### Computed minimum direct gaps of crystals of three elements

This table holds calculated minimum direct gaps for 7 crystals of three elements. The calculations used PBE+D3(BJ) and were run in ABINIT 10.8.3. Before these calculations, I relaxed the crystal structures with PBE. Mean atomic masses are taken from the formulas and are not calculated results.

| crystal | mean atomic mass (u) | minimum direct gap (eV) |
|---|---|---|
| BeSO4 (F-43m) | 17.51 | 6.131 |
| Al2AsP (R3m) | 39.96 | 2.105 |
| CaCd2As2 (P-3m1) | 82.95 | 0.199 |
| Cd4HgS5 (I-4m2) | 81.05 | 0.645 |
| GaAlAs2 (P3m1) | 61.64 | 0.746 |
| Li3CuO3 (P4_2/mnm) | 18.91 | 1.206 |
| Li3AgO3 (P4_2/mnm) | 25.24 | 1.494 |

The largest minimum direct gap in the table belongs to BeSO4 (6.131 eV), the smallest to CaCd2As2 (0.199 eV). Crystals with a higher mean atomic mass mostly have a smaller minimum direct gap. An exception to this is Al2AsP. Its mean atomic mass (39.96 u) is higher than that of Li3CuO3 (18.91 u), yet its minimum direct gap (2.105 eV) is larger than the 1.206 eV of Li3CuO3. I split the table into the 3 crystals that contain oxygen and the others. The mean minimum direct gap is 2.944 eV in the first group and 0.924 eV in the second.